# Point defects in crystals that contain cadmium: substitution energy and distance to the site's neighbours

The table lists the substitution energy and distance to the site's neighbours of 12 point defects in crystals that contain cadmium, calculated with PBEsol in VASP 6.6.1.

| crystal | crystal structure | defect | substitution energy (eV) | mean distance to neighbours (Å) |
|---|---|---|---|---|
| Mg3CdS4 | R3m | Cu-doped, −1.5% biaxial strain in the (111) plane, cell of 32 atoms | 1.72 | 2.30 |
| Al2CdSnO6 | P-3m1 | Bi-doped, cell of 40 atoms | -0.96 | 2.32 |
| CdSe | zinc blende | Cu-doped, cell of 32 atoms | 1.40 | 2.40 |
| Zn2CdSeS2 | P3m1 | Li-doped, cell of 24 atoms | -0.71 | 2.41 |
| Li2CdAu | Heusler | Ag-doped, cell of 32 atoms | 0.18 | 2.65 |
| CdHg5Te6 | P1 | Al-doped, cell of 24 atoms | -0.08 | 2.67 |
| CdCuAgSiTe4 | I-4 | Au-doped, cell of 40 atoms | 0.77 | 2.72 |
| Cd4TeSeS2 | Pmm2 | Sb-doped, cell of 32 atoms | 2.16 | 2.74 |
| Cd3SeS2 | P3m1 | Cl-doped, cell of 24 atoms | 0.41 | 2.76 |
| Cd2HgTeS2 | P3m1 | Cl-doped, cell of 24 atoms | 0.22 | 2.93 |
| Cd3HgTe4 | P-43m | Cl-doped, cell of 32 atoms | 0.11 | 2.95 |
| Cd | hcp | Al-doped, cell of 36 atoms | 0.49 | 3.10 |

In this table, the distance to the site's neighbours and the substitution energy show no clear relation. For Au-doped CdCuAgSiTe4 and Sb-doped Cd4TeSeS2, the distance to the site's neighbours is close, at 2.72 Å and 2.74 Å. The substitution energy, at 0.77 eV and 2.16 eV, is not. Each defect is neutral, and its energy is for atoms exchanged with the pure elements.